We ran PBE calculations in Quantum ESPRESSO for 8 films with (100) faces. The table shows the resulting band gap and ionisation energy.

<table>
<tr><th>crystal</th><th>crystal structure</th><th>film</th><th>band gap (eV)</th><th>ionisation energy (eV)</th></tr>
<tr><td>SiO2(100)</td><td>rutile</td><td>8.5 Å</td><td>4.599</td><td>8.61</td></tr>
<tr><td>ScGaO3(100)</td><td>C2/m</td><td>19.0 Å</td><td>3.403</td><td>6.45</td></tr>
<tr><td>TiO2(100)</td><td>rutile</td><td>9.3 Å</td><td>2.441</td><td>7.67</td></tr>
<tr><td>Zn4CdTe4S(100)</td><td>Imm2</td><td>8.7 Å</td><td>1.720</td><td>5.43</td></tr>
<tr><td>Al4GaP5(100)</td><td>I-4m2</td><td>7.8 Å</td><td>1.391</td><td>5.69</td></tr>
<tr><td>Ge3Sn(100)</td><td>Pmn2_1</td><td>8.4 Å, H-capped</td><td>1.135</td><td>4.73</td></tr>
<tr><td>Pb5Te2Se3(100)</td><td>C2/m</td><td>19.4 Å</td><td>0.565</td><td>4.67</td></tr>
<tr><td>GaInSbAs(100)</td><td>Pmm2</td><td>19.7 Å</td><td>0.168</td><td>4.53</td></tr>
</table>

GaInSbAs(100) has the lowest ionisation energy of all entries. SiO2(100) has the highest ionisation energy. Crystals with a higher ionisation energy tend to have a larger band gap as well. Compare TiO2(100) (ionisation energy 7.67 eV, band gap 2.441 eV) with ScGaO3(100) (ionisation energy 6.45 eV, band gap 3.403 eV). TiO2(100) has the higher ionisation energy, yet the smaller band gap. Split the table into two groups. The 3 crystals that contain oxygen have a mean ionisation energy of 7.58 eV. The rest have a mean of 5.01 eV.